**Volume per atom and maximum atomic spin moment of crystals that contain chromium**

For 7 crystals that contain chromium, we calculated the volume per atom and maximum atomic spin moment using PBE as implemented in VASP, and the results are collected here. Unlike the other columns, the mean atomic mass follows from the composition. The densities here may be slightly too low, since PBE usually gives volumes slightly larger than measured.

<table>
<tr><th>crystal</th><th>volume per atom (Å³)</th><th>max. spin moment of an atom (μB)</th><th>mean atomic mass (u)</th></tr>
<tr><td>Cr4GaCuS8 (F-43m)</td><td>17.7</td><td>2.9</td><td>42.7</td></tr>
<tr><td>Zn9Cr2Si3 (P-3m1)</td><td>14.9</td><td>0.0</td><td>55.5</td></tr>
<tr><td>Hf2Cr3B6 (Cmmm)</td><td>10.1</td><td>0.0</td><td>52.5</td></tr>
<tr><td>ZrCrMoN3 (P3m1)</td><td>10.4</td><td>2.4</td><td>46.9</td></tr>
<tr><td>NaCrO2 (R-3m)</td><td>10.5</td><td>2.8</td><td>26.7</td></tr>
<tr><td>CrAsP4 (Pna2_1)</td><td>16.3</td><td>0.7</td><td>41.8</td></tr>
<tr><td>Cr2PdC2 (Immm)</td><td>10.3</td><td>0.8</td><td>46.9</td></tr>
</table>

The mean atomic mass and the maximum atomic spin moment broadly move in opposite directions: where the mean atomic mass is higher, the maximum atomic spin moment is mostly smaller. The trend does not hold for ZrCrMoN3 and CrAsP4. Although ZrCrMoN3 has the higher mean atomic mass (46.9 u versus 41.8 u), its maximum atomic spin moment of 2.4 μB is larger than the 0.7 μB of CrAsP4.